For 7 crystals of four elements I calculated elastic constant C13 and mean nearest-neighbour distance with PET-MAD-S 1.6. The runs were done in UPET 0.3.1, and the results are in the table.

\begin{tabular}{lrr}
\hline
crystal & C13 (GPa) & mean nearest-neighbour distance (Å) \\
\hline
Cu2AgPSe4 (I-42m) & 50.4 & 2.3495 \\
Sc2TiAgN4 (P-6m2) & 96.4 & 2.0565 \\
Zr2TaSiC4 (P3m1) & 117.0 & 2.0396 \\
BeAg2GeS4 (I-42m) & 51.2 & 2.2551 \\
InCuSeS (P3m1) & 39.3 & 2.4033 \\
Hg6TeSe2S3 (P3m1) & 34.3 & 2.6163 \\
Cs2AuSbCl6 (P4/mmm) & 11.4 & 2.8147 \\
\hline
\end{tabular}

The largest mean nearest-neighbour distance in the table belongs to Cs2AuSbCl6 (2.8147 Å), the smallest to Zr2TaSiC4 (2.0396 Å). Ranked by mean nearest-neighbour distance, the list is the ranking by elastic constant C13 read backwards.